### Crystals of three elements: calculated band gap and volume per atom

Below are 10 crystals of three elements. For each one, unnamed-code calculations at the PBE level give the band gap and volume per atom shown.

| crystal | structure | band gap (eV) | volume per atom (Å³) |
|---|---|---|---|
| Zr5TiN6 | P-6m2 | 0.0 | 11.72 |
| GeSb2Te4 | R-3m | 0.0 | 30.52 |
| Sr2FeCl | R-3m | 0.0 | 28.55 |
| AlGaN | P4/mmm | 0.0 | 18.50 |
| Ga3InP4 | I4/mmm | 0.0 | 18.27 |
| Zn4SeO3 | I-42m | 0.5 | 14.53 |
| Al3BiO3 | P31m | 0.8 | 22.72 |
| Al5InAs6 | P31m | 1.4 | 24.36 |
| Hg2H3F | P4mm | 2.5 | 22.37 |
| ScAl7N8 | P3m1 | 3.9 | 11.09 |

If you sort by band gap, the volumes per atom come out with no clear pattern.

As a rule, PBE places volumes a bit above the measured ones. The densities then fall a bit too low.